The table below lists defect formation energy and maximum shift of a host atom for 9 point defects in crystals that contain indium. These are calculated values, obtained with PBE+D3(BJ) using GPAW.

```
crystal       crystal structure                                                                                     defect  defect formation energy (eV)  max. shift of a host atom (Å)
GaInS2                      R3m                                                        Ga-on-In antisite, cell of 28 atoms                          −0.4                          0.153
GaIn3Se3S                  P3m1                                           S-on-Se antisite (site 3 of 3), cell of 32 atoms                          −0.3                          0.029
Ga7InSe8                   P3m1                                          In-on-Ga antisite (site 7 of 7), cell of 48 atoms                           0.2                          0.140
Ga2In2TeSe3                P3m1                                          Te-on-Se antisite (site 3 of 3), cell of 32 atoms                           0.4                          0.077
Ga3InTe2S2                 P3m1                                                           H interstitial, cell of 33 atoms                           1.1                          0.803
Ga3InTeSe3                 P3m1  Te-on-Ga antisite (site 2 of 3), +2% biaxial strain in the (0001) plane, cell of 32 atoms                           2.2                          0.974
Zn3In2S6                   P3m1                                                 Zn vacancy (site 3 of 3), cell of 32 atoms                           2.4                          0.264
Ga7InSe7S                  P3m1                                                 Se vacancy (site 1 of 7), cell of 47 atoms                           2.9                          0.368
Ga5In3Te3Se5               P3m1                                                 Se vacancy (site 1 of 5), cell of 47 atoms                           3.1                          0.919
```

At the top end of the defect formation energy column sits the Se vacancy in Ga5In3Te3Se5 with 3.1 eV. At the bottom end sits the Ga-on-In antisite in GaInS2 with −0.4 eV. On the whole, the maximum shift of a host atom rises along with the defect formation energy: where the defect formation energy is higher, the maximum shift of a host atom is usually larger too. The Te-on-Se antisite in Ga2In2TeSe3 goes against this. Its defect formation energy is higher than that of the Ga-on-In antisite in GaInS2 (0.4 eV against −0.4 eV), yet its maximum shift of a host atom is smaller (0.077 Å against 0.153 Å).